The table holds 15 point defects in crystals that contain magnesium. It lists their change in volume per atom, distance to the site's neighbours and substitution energy. MACE was used to compute these with MACE-MPA-0.

```json
[
  {"crystal": "MgAl2O4", "crystal structure": "Cmcm", "defect": "Se-doped, cell of 70 atoms", "change in volume (%)": 3.272, "mean distance to neighbours (Å)": 2.29, "substitution energy (eV)": 7.87},
  {"crystal": "MgMnTe2", "crystal structure": "P-4m2", "defect": "Ca-doped, cell of 32 atoms", "change in volume (%)": 1.546, "mean distance to neighbours (Å)": 3.03, "substitution energy (eV)": -0.78},
  {"crystal": "MgZnSeS", "crystal structure": "Pmm2", "defect": "I-doped, cell of 32 atoms", "change in volume (%)": 1.062, "mean distance to neighbours (Å)": 2.87, "substitution energy (eV)": 0.78},
  {"crystal": "Mg2TiO4", "crystal structure": "Imma", "defect": "N-doped, cell of 28 atoms", "change in volume (%)": 1.034, "mean distance to neighbours (Å)": 2.03, "substitution energy (eV)": 5.03},
  {"crystal": "MgCN2", "crystal structure": "P6_3/mmc", "defect": "Au-doped, cell of 72 atoms", "change in volume (%)": 0.747, "mean distance to neighbours (Å)": 2.40, "substitution energy (eV)": 5.21},
  {"crystal": "MgPtO2", "crystal structure": "R-3m", "defect": "Al-doped, cell of 28 atoms", "change in volume (%)": 0.604, "mean distance to neighbours (Å)": 1.75, "substitution energy (eV)": -3.56},
  {"crystal": "Mg2Pd3O8", "crystal structure": "P6_3mc", "defect": "Ir-doped, cell of 26 atoms", "change in volume (%)": 0.602, "mean distance to neighbours (Å)": 2.01, "substitution energy (eV)": -1.01},
  {"crystal": "Ba2MgB6O12", "crystal structure": "R-3", "defect": "Na-doped, cell of 42 atoms", "change in volume (%)": 0.561, "mean distance to neighbours (Å)": 2.90, "substitution energy (eV)": 4.14},
  {"crystal": "Mg5ZnO6", "crystal structure": "P2/m", "defect": "Al-doped, cell of 48 atoms", "change in volume (%)": 0.148, "mean distance to neighbours (Å)": 1.99, "substitution energy (eV)": -1.34},
  {"crystal": "MgZnSe2", "crystal structure": "P-4m2", "defect": "In-doped, cell of 32 atoms", "change in volume (%)": 0.099, "mean distance to neighbours (Å)": 2.65, "substitution energy (eV)": 1.70},
  {"crystal": "MgTe", "crystal structure": "wurtzite", "defect": "As-doped, cell of 36 atoms", "change in volume (%)": -0.324, "mean distance to neighbours (Å)": 2.55, "substitution energy (eV)": 0.89},
  {"crystal": "Mg5Hg3", "crystal structure": "P6_3/mcm", "defect": "Al-doped, cell of 32 atoms", "change in volume (%)": -0.397, "mean distance to neighbours (Å)": 3.04, "substitution energy (eV)": 0.70},
  {"crystal": "MgPb2Te2Se", "crystal structure": "P3m1", "defect": "In-doped, cell of 24 atoms", "change in volume (%)": -0.847, "mean distance to neighbours (Å)": 3.20, "substitution energy (eV)": 0.26},
  {"crystal": "MgCd3S4", "crystal structure": "R3m", "defect": "Cu-doped, cell of 32 atoms", "change in volume (%)": -0.952, "mean distance to neighbours (Å)": 2.39, "substitution energy (eV)": 2.71},
  {"crystal": "MgCuSn", "crystal structure": "half-Heusler", "defect": "Al-doped, cell of 24 atoms", "change in volume (%)": -1.000, "mean distance to neighbours (Å)": 2.62, "substitution energy (eV)": 0.39}
]
```

The change in volume per atom does not follow the substitution energy in any clear way here. Each defect is neutral. Its energy assumes that atoms come from or go to the pure elements.